**A comparison of density, formation energy and mean nearest-neighbour distance across crystals of space group I4/mmm**

This table summarizes calculated values of density, formation energy and mean nearest-neighbour distance for 19 crystals of space group I4/mmm. Each value comes from PET-MAD-S 1.6, as implemented in UPET.

| crystal | density (g/cm³) | formation energy (eV/atom) | mean nearest-neighbour distance (Å) |
|---|---|---|---|
| InAu8Pd4Bi3 | 14.97 | -0.090 | 2.87 |
| Pd3Pt | 14.25 | -0.044 | 2.76 |
| WMo2 | 13.10 | -0.007 | 2.74 |
| Zr2TaC2N | 9.13 | -1.145 | 2.24 |
| MoN | 7.87 | -0.259 | 2.09 |
| InCuSn | 7.81 | 0.070 | 2.81 |
| NbH | 7.72 | -0.128 | 2.01 |
| Al3Mo2 | 5.89 | -0.122 | 2.58 |
| Ga2BC2 | 5.37 | 0.627 | 1.68 |
| LaAl8Cu4 | 5.03 | -0.334 | 2.64 |
| BaSn2P2 | 5.00 | -0.275 | 2.88 |
| Na3Cu2F5 | 4.07 | -2.177 | 2.16 |
| VAl3 | 3.80 | -0.330 | 2.65 |
| Na2PdH2 | 3.68 | -0.310 | 1.95 |
| Sc2BN3 | 3.67 | -0.978 | 1.65 |
| K2HgCl2F2 | 3.36 | -1.929 | 2.40 |
| Na4LiBr5 | 3.27 | -1.881 | 2.87 |
| Rb3Na2Br5 | 3.24 | -1.950 | 3.17 |
| Na2MgF4 | 2.80 | -3.318 | 2.01 |

In terms of formation energy, the table spans from Na2MgF4, at -3.318 eV/atom, up to Ga2BC2, at 0.627 eV/atom. A higher density generally goes along with a higher formation energy in this set.

Not every pair follows this pattern. Although Zr2TaC2N has a higher density than Ga2BC2, 9.13 g/cm³ versus 5.37 g/cm³, its formation energy of -1.145 eV/atom is lower than that of Ga2BC2, which is 0.627 eV/atom. The comparison of InAu8Pd4Bi3 with InCuSn gives a further case of this kind. With a density of 14.97 g/cm³, InAu8Pd4Bi3 lies above InCuSn at 7.81 g/cm³, and still its formation energy (-0.090 eV/atom) is lower than that of InCuSn (0.070 eV/atom).

A calculation of this type cannot tell us whether each crystal is possible to make. Some of those listed have only been described on paper.